The volume per atom, density and formation energy in this table come from MACE-MPA-0 calculations in MACE and cover 9 crystals of space group P-3m1 that contain selenium. The mean atomic mass is not a calculated result. It follows from the formula.

| crystal | volume per atom (Å³) | mean atomic mass (u) | density (g/cm³) | formation energy (eV/atom) |
|---|---|---|---|---|
| RbAu3Se2 | 31.67 | 139.05 | 7.292 | -0.454 |
| Pb3Se2S | 29.23 | 135.27 | 7.685 | -0.564 |
| Pb3SeS2 | 28.25 | 127.45 | 7.491 | -0.552 |
| Sn3Se2S | 26.82 | 91.02 | 5.636 | -0.423 |
| GeSn2Se3 | 25.86 | 91.16 | 5.853 | -0.356 |
| HgPt2Se3 | 22.57 | 137.94 | 10.148 | -0.351 |
| Ge3Se2S | 21.86 | 67.98 | 5.165 | -0.207 |
| Zr2TiSe6 | 21.53 | 78.24 | 6.034 | -1.002 |
| Ge3SeS2 | 21.07 | 60.16 | 4.742 | -0.200 |

As a rule, the higher the mean atomic mass, the larger the volume per atom, although the trend is not strict. One case against the trend: for HgPt2Se3 the mean atomic mass is 137.94 u and the volume per atom is 22.57 Å³, for Pb3SeS2 the mean atomic mass is 127.45 u and the volume per atom is 28.25 Å³. The higher mean atomic mass here comes with the smaller volume per atom. Mean volume per atom: 22.93 Å³ for the 3 crystals that contain germanium, 26.68 Å³ for all others.